# Computed density and mean nearest-neighbour distance of crystals of space group Imm2

We calculated the density and mean nearest-neighbour distance of 20 crystals of space group Imm2 with PBE. The calculations were run in VASP 6.6.1, and the results are collected in the table below. The mean atomic mass listed here follows from the formula alone and is not an output of the calculations.

```json
[
  {"crystal": "NbAlO4", "mean atomic mass (u)": 31, "density (g/cm³)": 3.004, "mean nearest-neighbour distance (Å)": 1.84},
  {"crystal": "In2B3PN4", "mean atomic mass (u)": 35, "density (g/cm³)": 5.450, "mean nearest-neighbour distance (Å)": 1.85},
  {"crystal": "YAl2InO6", "mean atomic mass (u)": 35, "density (g/cm³)": 5.666, "mean nearest-neighbour distance (Å)": 1.96},
  {"crystal": "ScAlInN3", "mean atomic mass (u)": 38, "density (g/cm³)": 5.706, "mean nearest-neighbour distance (Å)": 2.14},
  {"crystal": "AlGa2In2N5", "mean atomic mass (u)": 47, "density (g/cm³)": 5.902, "mean nearest-neighbour distance (Å)": 2.02},
  {"crystal": "ScTa2FeO8", "mean atomic mass (u)": 49, "density (g/cm³)": 6.915, "mean nearest-neighbour distance (Å)": 1.99},
  {"crystal": "Al6InAs6P", "mean atomic mass (u)": 54, "density (g/cm³)": 3.757, "mean nearest-neighbour distance (Å)": 2.48},
  {"crystal": "Na2La2SeO3", "mean atomic mass (u)": 56, "density (g/cm³)": 4.240, "mean nearest-neighbour distance (Å)": 2.44},
  {"crystal": "Zn3Cd4S7", "mean atomic mass (u)": 62, "density (g/cm³)": 4.411, "mean nearest-neighbour distance (Å)": 2.44},
  {"crystal": "ZrHfNbN3", "mean atomic mass (u)": 67, "density (g/cm³)": 9.703, "mean nearest-neighbour distance (Å)": 2.23},
  {"crystal": "Be4CdTe4S", "mean atomic mass (u)": 69, "density (g/cm³)": 4.948, "mean nearest-neighbour distance (Å)": 2.36},
  {"crystal": "Hf2Nb3C2N3", "mean atomic mass (u)": 70, "density (g/cm³)": 10.220, "mean nearest-neighbour distance (Å)": 2.23},
  {"crystal": "BaZrSi2Ge2", "mean atomic mass (u)": 72, "density (g/cm³)": 5.244, "mean nearest-neighbour distance (Å)": 2.62},
  {"crystal": "Si3Ge3Sn4", "mean atomic mass (u)": 78, "density (g/cm³)": 4.699, "mean nearest-neighbour distance (Å)": 2.57},
  {"crystal": "Hf2MoCN2", "mean atomic mass (u)": 82, "density (g/cm³)": 11.891, "mean nearest-neighbour distance (Å)": 2.20},
  {"crystal": "VW3Si5", "mean atomic mass (u)": 83, "density (g/cm³)": 9.834, "mean nearest-neighbour distance (Å)": 2.63},
  {"crystal": "TaNbAsP", "mean atomic mass (u)": 95, "density (g/cm³)": 9.380, "mean nearest-neighbour distance (Å)": 2.56},
  {"crystal": "Zn3Cd4Te7", "mean atomic mass (u)": 110, "density (g/cm³)": 5.492, "mean nearest-neighbour distance (Å)": 2.75},
  {"crystal": "ZnHg2Te3", "mean atomic mass (u)": 142, "density (g/cm³)": 6.866, "mean nearest-neighbour distance (Å)": 2.75},
  {"crystal": "GePb8C", "mean atomic mass (u)": 174, "density (g/cm³)": 8.074, "mean nearest-neighbour distance (Å)": 2.81}
]
```

As a rule, crystals with a larger mean nearest-neighbour distance also have a higher mean atomic mass, though the tendency is not strict. One exception is Al6InAs6P. Its mean nearest-neighbour distance is larger than that of Hf2MoCN2 (2.48 Å against 2.20 Å), yet its mean atomic mass is lower (54 u against 82 u). Na2La2SeO3 and Hf2Nb3C2N3 likewise go against the tendency. Of the two, Na2La2SeO3 has the larger mean nearest-neighbour distance (2.44 Å, compared with 2.23 Å for Hf2Nb3C2N3), and still its mean atomic mass of 56 u is lower than the 70 u of Hf2Nb3C2N3. Among these crystals the mean nearest-neighbour distance is largest for GePb8C and smallest for NbAlO4, with values of 2.81 Å and 1.84 Å. PBE usually gives volumes slightly larger than measured, and so densities slightly too low.